**Table of lattice parameter a, density, formation energy and elastic constant C44 for crystals with the spinel structure**

The table below lists the lattice parameter a, density, formation energy and elastic constant C44 of 10 crystals with the spinel structure, all calculated with MACE-MPA-0 in MACE 0.3.16.

```
crystal	a (Å)	density (g/cm³)	formation energy (eV/atom)	C44 (GPa)
Co2CuTe4	10.745	7.4	-0.21	30.40
Ge2SiN4	8.129	5.7	-0.26	254.27
ZnFe2Se4	10.235	6.1	-0.34	35.80
MgCr2Se4	10.782	4.7	-0.73	28.08
MgRh2O4	8.661	6.0	-1.40	47.77
Lu2HgS4	11.191	6.4	-1.53	26.99
Lu2CdS4	11.139	5.7	-1.69	26.86
Lu2ZnS4	10.834	5.7	-1.70	35.28
CaY2Se4	12.069	4.0	-1.89	16.48
HfZn2O4	8.774	7.3	-2.29	59.90
```

Of the crystals in the table, Ge2SiN4 has the highest elastic constant C44 (254.27 GPa) and CaY2Se4 the lowest elastic constant C44 (16.48 GPa). On the whole, the elastic constant C44 goes down as the lattice parameter a goes up: where the lattice parameter a is larger, the elastic constant C44 is mostly lower. The tendency does not hold for Lu2HgS4 and Lu2CdS4. Although Lu2HgS4 has a larger lattice parameter a (11.191 Å against 11.139 Å), its elastic constant C44 (26.99 GPa) is higher than that of Lu2CdS4 (26.86 GPa). Take Lu2ZnS4 35.28 GPa, Lu2CdS4 26.86 GPa, Lu2HgS4 26.99 GPa. Only one element is replaced each time, by the next one down the same group, yet the elastic constant C44 goes up at some steps and down at others.